The table below lists the densities of 13 crystals of space group Imm2 that contain sulfur, calculated with MACE-MPA-0+D3(BJ) in MACE. Note on the columns: the mean atomic mass is obtained from the formula, not from the calculations.

| crystal | mean atomic mass (u) | density (g/cm³) |
|---|---|---|
| MgZnPbS3 | 66 | 5.476 |
| In2SeS2 | 75 | 4.569 |
| Al2SeS2 | 39 | 2.948 |
| W3MoS8 | 75 | 6.966 |
| Be4CdTe4S | 69 | 5.090 |
| Mg4CdTe4S | 75 | 4.003 |
| Cd4Hg4TeSe4S3 | 112 | 6.495 |
| Zn4CdTe4S | 92 | 5.486 |
| Cd4Hg4Te3Se4S | 124 | 6.639 |
| WMoTeS3 | 84 | 7.134 |
| Ga2SeS2 | 57 | 4.140 |
| WSeS | 98 | 8.446 |
| Mo2TeS3 | 69 | 5.910 |

The highest density in the table belongs to WSeS, with 8.446 g/cm³. The lowest belongs to Al2SeS2, with 2.948 g/cm³. As a rule, though not without exception, a crystal with a higher mean atomic mass also has a higher density. Compare Mg4CdTe4S and MgZnPbS3: the mean atomic mass is 75 u for Mg4CdTe4S and 66 u for MgZnPbS3, so Mg4CdTe4S has the higher mean atomic mass. Its density, however, is lower: 4.003 g/cm³ against 5.476 g/cm³. Why is Mg4CdTe4S less dense than MgZnPbS3 despite its heavier atoms? Its atoms take up more room (31.20 Å³ against 19.87 Å³), and density is mean atomic mass over volume per atom. Of the crystals in the table, 3 contain tungsten. Their mean density is 7.515 g/cm³, against 5.076 g/cm³ for the others. The series Al2SeS2 2.948 g/cm³, Ga2SeS2 4.140 g/cm³, In2SeS2 4.569 g/cm³ varies only one element down a group of the periodic table. The density rises at every step. Calculations of this type do not establish that all of these crystals can be made, and some have never been more than a model.